Calculations with PBE in VASP were performed for 11 crystals of space group Imm2, and the resulting density, minimum direct gap and mean nearest-neighbour distance are collected in the table below.

\begin{tabular}{lrrr}
\hline
crystal & density (g/cm³) & minimum direct gap (eV) & mean nearest-neighbour distance (Å) \\
\hline
CdSn4Se4S & 5.584 & 0.3 & 2.77 \\
Mg4CdTe4S & 3.859 & 1.6 & 2.69 \\
Al2InSbAs2 & 4.434 & 0.3 & 2.57 \\
AlIn2SbP2 & 4.438 & 0.2 & 2.56 \\
Ga3In2AsP4 & 4.490 & 0.6 & 2.46 \\
AlGa2SbP2 & 4.090 & 0.7 & 2.45 \\
Si2Sn & 3.854 & 0.7 & 2.45 \\
Al3SbP2 & 3.106 & 0.7 & 2.43 \\
BaSrTi2O6 & 5.351 & 2.2 & 2.06 \\
ScAlBi2O6 & 7.407 & 2.1 & 2.05 \\
MgZn6O7 & 5.073 & 0.9 & 2.00 \\
\hline
\end{tabular}

The density and the mean nearest-neighbour distance do not appear to be related in any clear way here. A mean density of 5.944 g/cm³ is found for the 3 crystals that contain oxygen, compared with 4.232 g/cm³ for the rest. Whether each of these crystals can actually be made is not established by such calculations. Some are known only on paper.